## Grüneisen parameter, mean nearest-neighbour distance, linear thermal expansion coefficient at 300 K and heat capacity at 300 K of crystals of the Cu3Au type that contain titanium

Calculations with PBEsol in VASP were carried out for 10 crystals of the Cu3Au type that contain titanium, and the resulting Grüneisen parameter, mean nearest-neighbour distance, linear thermal expansion coefficient at 300 K and heat capacity at 300 K are tabulated below.

| crystal | Grüneisen parameter at 300 K | mean nearest-neighbour distance (Å) | linear thermal expansion at 300 K (×10⁻⁶/K) | isobaric heat capacity at 300 K (J/(K·mol of atoms)) |
|---|---|---|---|---|
| TiPd3 | 2.295 | 2.734 | 10.1 | 24.36 |
| TiIr3 | 2.271 | 2.711 | 6.5 | 24.33 |
| TiRh3 | 2.211 | 2.686 | 8.2 | 24.36 |
| TiZn3 | 1.734 | 2.727 | 14.0 | 24.59 |
| TiAl3 | 1.622 | 2.792 | 11.6 | 22.73 |
| Ti3Al | 1.391 | 2.829 | 9.4 | 23.66 |
| Hf3Ti | 1.264 | 3.060 | 8.0 | 25.69 |
| HfTi3 | 1.207 | 2.932 | 8.4 | 25.31 |
| ZrTi3 | 1.198 | 2.941 | 8.5 | 25.23 |
| Zr3Ti | 1.137 | 3.090 | 7.6 | 25.46 |

The mean nearest-neighbour distance ranges from 2.686 Å for TiRh3 to 3.090 Å for Zr3Ti. Crystals with a larger Grüneisen parameter tend to have a smaller mean nearest-neighbour distance. TiPd3 does not follow this tendency. Compared with TiRh3, it has the larger Grüneisen parameter (2.295 against 2.211), but the larger mean nearest-neighbour distance (2.734 Å against 2.686 Å).